# Computed mean nearest-neighbour distance and density of crystals that contain tungsten

Here are mean nearest-neighbour distance and density for 10 crystals that contain tungsten. The calculations used PET-MAD-S 1.6 and were carried out in UPET 0.3.1. The mean atomic mass follows directly from the formula of each crystal.

```
crystal      structure  mean atomic mass (u)  mean nearest-neighbour distance (Å)  density (g/cm³)
Zr2Ti2NbWN6       P3m1                    53                               2.1792            8.251
WMoSi4            C2/m                    65                               2.5797            8.156
Ta5W3             P2/m                   182                               2.7744           17.636
TaCrWC           P-3m1                   107                               2.2756           13.610
Ti3Cu5IrW         Amm2                    84                               2.5710           10.154
WO3             P2_1/c                    58                               1.7879            7.099
W2MoN3           P-62m                    84                               2.1778           13.850
WSi2C3            P3m1                    46                               1.8976            6.913
TiWGe2            Pmm2                    94                               2.6568            9.993
Ta4VWC6           P3m1                    86                               2.1854           13.429
```

Crystals with a higher mean atomic mass mostly have a larger mean nearest-neighbour distance as well. Ta4VWC6 and WMoSi4 are one exception to this. The mean atomic mass of Ta4VWC6 is higher (86 u against 65 u). Its mean nearest-neighbour distance is smaller (2.1854 Å against 2.5797 Å). The mean nearest-neighbour distance ranges from 1.7879 Å for WO3 to 2.7744 Å for Ta5W3.

The data do not establish that all of these crystals can be made. A number of them have only been calculated.